Each row gives shear modulus, mean nearest-neighbour distance, elastic constant C33 and elastic constant C11 for one of 10 crystals that contain bromine. The numbers were calculated with LDA, using SIESTA.

| crystal | structure | shear modulus (GPa) | mean nearest-neighbour distance (Å) | C33 (GPa) | C11 (GPa) |
|---|---|---|---|---|---|
| Li3BrCl2 | I4/mmm | 26 | 2.48 | 75 | 69.96 |
| Sn2SbBr | P-6m2 | 17 | 3.09 | 73 | 56.45 |
| Zn2PBr | P3m1 | 16 | 2.34 | 64 | 100.18 |
| Mg2BrCl3 | P3m1 | 15 | 2.52 | 31 | 73.72 |
| Zn2AsBr | R3m | 14 | 2.42 | 57 | 88.64 |
| MgBr2 | CdI2 type | 14 | 2.66 | 31 | 65.11 |
| MgBr2 | R-3m | 13 | 2.65 | 30 | 64.09 |
| Zn2SbBr | R3m | 11 | 2.57 | 53 | 68.81 |
| Mg4AsBr5 | P-62m | 8 | 2.59 | 91 | 46.13 |
| Zn2BiBr | R3m | 7 | 2.64 | 42 | 57.99 |

Where the mean nearest-neighbour distance is larger, the elastic constant C11 is usually lower. MgBr2 (CdI2 type) breaks the pattern when set beside Mg4AsBr5. Its mean nearest-neighbour distance is larger (2.66 Å against 2.59 Å). Its elastic constant C11, however, is higher (65.11 GPa against 46.13 GPa). One element moves down its group in Zn2AsBr 2.42 Å, Zn2SbBr 2.57 Å, Zn2BiBr 2.64 Å. Each step raises the mean nearest-neighbour distance.